Here 8 films that contain nickel are compared by their surface energy, net spin moment per atom and mean nearest-neighbour distance, each value calculated with PBEsol as implemented in the unnamed plane-wave code.

| crystal | crystal structure | film | surface energy (J/m²) | net moment per atom (μB) | mean nearest-neighbour distance (Å) |
|---|---|---|---|---|---|
| NiCu2Pt(010) | C2/m | 7.9 Å | 2.309 | 0.121 | 2.4656 |
| Mg4NiO5(100) | C2/m | 8.6 Å | 3.124 | 0.205 | 1.9806 |
| CsNiCl3(11-20) | P6_3/mmc | 14.2 Å | 0.182 | 0.400 | 2.5674 |
| NiPd(10-10) | R-3m | 6.1 Å | 2.027 | 0.552 | 2.4601 |
| Co2NiMo2(110) | I4/mmm | 5.5 Å | 3.019 | 0.626 | 2.4636 |
| Co3Ni2Ru(11-20) | P3m1 | 5.1 Å | 2.923 | 1.131 | 2.3760 |
| FeNi(100) | C2 | 6.0 Å | 2.392 | 1.716 | 2.4290 |
| FeCoNi(100) | I4mm | 3.7 Å | 2.780 | 1.760 | 2.3205 |

Mean nearest-neighbour distance and surface energy tend to move in opposite directions here, a larger mean nearest-neighbour distance mostly coming with a lower surface energy. Compare Co2NiMo2(110) with FeNi(100). With 2.4636 Å against 2.4290 Å, Co2NiMo2(110) has the larger mean nearest-neighbour distance, and still its surface energy is higher: 3.019 J/m² against 2.392 J/m².